Films with (110) faces and their computed work function and density of states near the Fermi level

Calculations with r2SCAN+SOC in the unnamed plane-wave code supply the work function and density of states near the Fermi level of 17 films with (110) faces, and the table collects the results. Before these calculations, the crystal structures had been relaxed with a different method, namely r2SCAN.

```
crystal        crystal structure    film  work function (eV)  DOS within 0.2 eV of the Fermi level (states/eV per atom)
Th(110)                      fcc  10.5 Å                 3.0                                                       1.69
V8Au(110)                 I4/mmm   6.3 Å                 4.7                                                       1.53
Ta8Au(110)                I4/mmm   6.8 Å                 4.8                                                       1.18
Ru(110)                      fcc  16.0 Å                 4.4                                                       1.10
Nb8Au(110)                I4/mmm  13.7 Å                 4.5                                                       1.09
Ti5Ru4W(110)              P4/mmm   8.6 Å                 4.6                                                       0.82
Ta5RuW4(110)              P4/mmm   9.0 Å                 4.8                                                       0.76
MgNbPt2(110)              P4/mmm   4.0 Å                 4.3                                                       0.70
Sc3AuRu2(110)             P4/mmm   9.2 Å                 4.0                                                       0.65
Sc5GeTe4(110)               I4/m  12.9 Å                 3.3                                                       0.64
ZrAg5(110)                P4/mmm   8.3 Å                 4.0                                                       0.57
MoAs2(110)                  C2/m  12.1 Å                 4.8                                                       0.55
Ag4TeSe5(110)               I4/m  18.5 Å                 5.0                                                       0.49
IrRuSi2(110)              P4/mmm  19.0 Å                 4.8                                                       0.40
Li2GaAu(110)               F-43m   6.5 Å                 3.7                                                       0.39
Ag8Au(110)                I4/mmm  12.2 Å                 4.2                                                       0.29
Y4HfN5(110)                 I4/m   5.3 Å                 2.3                                                       0.29
```

The work function ranges from 2.3 eV for Y4HfN5(110) up to 5.0 eV for Ag4TeSe5(110), so these two crystals mark the smallest and the largest work function in the table. For this set of crystals, the density of states near the Fermi level and the work function vary largely independently of one another.